Lattice parameter a, formation energy, minimum direct gap and density in crystals of space group P3m1 that contain sulfur

This table covers 14 crystals of space group P3m1 that contain sulfur. For each, it gives the lattice parameter a, formation energy, minimum direct gap and density. We calculated them with PBE+D3(BJ) in VASP 6.6.1.

```
crystal,a (Å),formation energy (eV/atom),minimum direct gap (eV),density (g/cm³)
In8Se7S,4.0188,-0.4880,0.32,5.39
In8TeSe4S3,4.0135,-0.4745,0.15,5.23
Ga4Te3S,3.9742,-0.3599,0.50,5.18
GaTlSeS,3.8651,-0.3482,0.25,6.14
AlBiS3,3.8314,-0.7181,1.62,4.67
BeCdSeS,3.7812,-0.5763,0.98,4.71
ZrSnSe3S,3.7592,-0.9275,0.88,5.42
TiSn3Se5S3,3.7062,-0.5921,0.36,5.30
Hf5SeS9,3.6104,-1.6595,1.32,6.40
ZrTiS4,3.5148,-1.4962,0.41,3.63
Mo4Se7S,3.2610,-0.7153,1.01,6.91
W4TeS7,3.1934,-0.8051,1.03,8.29
W3MoSe2S6,3.1834,-0.8570,1.13,7.69
Be3CS,3.1225,-0.1226,2.12,2.33
```

The smallest lattice parameter a belongs to Be3CS (3.1225 Å). The largest belongs to In8Se7S (4.0188 Å). In most cases, a larger lattice parameter a comes with a smaller minimum direct gap. An exception is AlBiS3. Its lattice parameter a of 3.8314 Å is larger than the 3.5148 Å of ZrTiS4. Its minimum direct gap of 1.62 eV is larger than the 0.41 eV of ZrTiS4. GaTlSeS and AlBiS3 have nearly the same lattice parameter a, 3.8651 Å and 3.8314 Å. Their minimum direct gap differs clearly: 0.25 eV against 1.62 eV.